This entry collects calculated values of the maximum gap near the Fermi level, defect formation energy and maximum shift of a host atom for 8 hydrogen interstitials in crystals that contain phosphorus. All calculations were carried out in GPAW at the PBEsol level.

```
crystal  crystal structure                                                                   defect  max. gap near the Fermi level (eV)  defect formation energy (eV)  max. shift of a host atom (Å)
AgP2                P2_1/c                                         H interstitial, cell of 25 atoms                               0.234                         1.232                            0.3
GaP                   R-3m                                         H interstitial, cell of 29 atoms                               0.832                         1.269                            0.5
PtP2                  Pa-3                                         H interstitial, cell of 25 atoms                               0.789                         1.965                            0.5
CaZn2P2              P-3m1                                         H interstitial, cell of 31 atoms                               0.443                         1.545                            0.5
Al3AsP2               P3m1                                         H interstitial, cell of 25 atoms                               0.671                         1.811                            0.7
AlP                  I-4m2  H interstitial, −2% biaxial strain in the (001) plane, cell of 33 atoms                               0.827                         1.869                            0.8
Al3As2P              I-4m2                                         H interstitial, cell of 31 atoms                               1.028                         1.780                            1.0
Al2AsP               P-4m2                                         H interstitial, cell of 33 atoms                               0.870                         1.808                            1.0
```

For the H interstitial in GaP and the H interstitial in AlP the maximum gap near the Fermi level is nearly identical (0.832 eV and 0.827 eV), while the maximum shift of a host atom differs noticeably (0.5 Å and 0.8 Å). Taken as a whole, the data suggest that a larger maximum gap near the Fermi level is usually accompanied by a larger maximum shift of a host atom. The tendency does not hold for the H interstitial in GaP and the H interstitial in Al3AsP2. With a maximum gap near the Fermi level of 0.832 eV, the H interstitial in GaP exceeds the H interstitial in Al3AsP2 (0.671 eV) in this respect, but its maximum shift of a host atom of 0.5 Å is smaller than that of the H interstitial in Al3AsP2, which is 0.7 Å. Averaged over the 4 crystals that contain aluminium, the maximum shift of a host atom is 0.9 Å. For the others it is 0.5 Å.